### Crystals of space group I-42d that contain arsenic: lattice parameter a and minimum direct gap

The entries in the table are the lattice parameter a and minimum direct gap of 9 crystals of space group I-42d that contain arsenic, computed with HSE06 in the unnamed plane-wave code.

```
crystal  a (Å)  minimum direct gap (eV)
MgGeAs2   5.97                    1.497
CdSiAs2   5.92                    1.424
GaAlAs2   5.68                    2.078
ZnGeAs2   5.70                    0.974
ZnSnAs2   5.89                    0.665
CaSiAs2   6.82                    2.093
SiPbAs2   6.94                    0.473
CdGeAs2   5.98                    0.453
MgSiAs2   5.92                    1.815
```

No clear trend links the minimum direct gap to the lattice parameter a among the entries listed.